Listed below are 12 crystals with the hcp structure with their density of states near the Fermi level and Fermi velocity. These are calculated values, obtained with LDA in Elk. The crystal structures had been relaxed beforehand with PBEsol.

| crystal | DOS within 0.2 eV of the Fermi level (states/eV per atom) | mean Fermi velocity (×10⁵ m/s) |
|---|---|---|
| La | 1.9 | 3.32 |
| Re | 0.8 | 5.65 |
| Ti | 1.1 | 2.71 |
| Ir | 1.2 | 5.40 |
| Hf | 0.8 | 3.77 |
| Os | 0.6 | 7.96 |
| Tl | 0.4 | 11.26 |
| Sc | 1.9 | 2.49 |
| Lu | 1.6 | 3.02 |
| Ag | 0.3 | 13.38 |
| Pd | 2.3 | 2.51 |
| Co | 0.9 | 3.39 |

There is a general tendency for the Fermi velocity to be lower where the density of states near the Fermi level is higher. This does not hold for La and Ti. The density of states near the Fermi level of La is higher, at 1.9 states/eV per atom against 1.1 states/eV per atom, but its Fermi velocity is higher, at 3.32 ×10⁵ m/s against 2.71 ×10⁵ m/s. The density of states near the Fermi level ranges from 0.3 states/eV per atom for Ag to 2.3 states/eV per atom for Pd.